# Band gaps for crystals of three elements

Calculated band gaps of 8 crystals of three elements are given below. Method: PBE. Program: Elk. Before these calculations, all structures had been relaxed with PBEsol. Mean atomic mass is fixed by the formula and is not a calculated quantity.

```
crystal,structure,band gap (eV),mean atomic mass (u)
Cd3Te2Se,I-4m2,0.59,111.9
InSbS4,Cmmm,0.00,60.8
BaSnO3,cubic perovskite,0.91,60.8
LiSbS2,P4/mmm,0.00,48.2
B2SbAs,P-4m2,0.82,54.6
GaIn2Sb3,I-4m2,0.00,110.8
Hf5SnN6,C2/m,0.00,91.3
TiNiGe,half-Heusler,0.68,59.7
```

No clear connection between band gap and mean atomic mass is apparent here.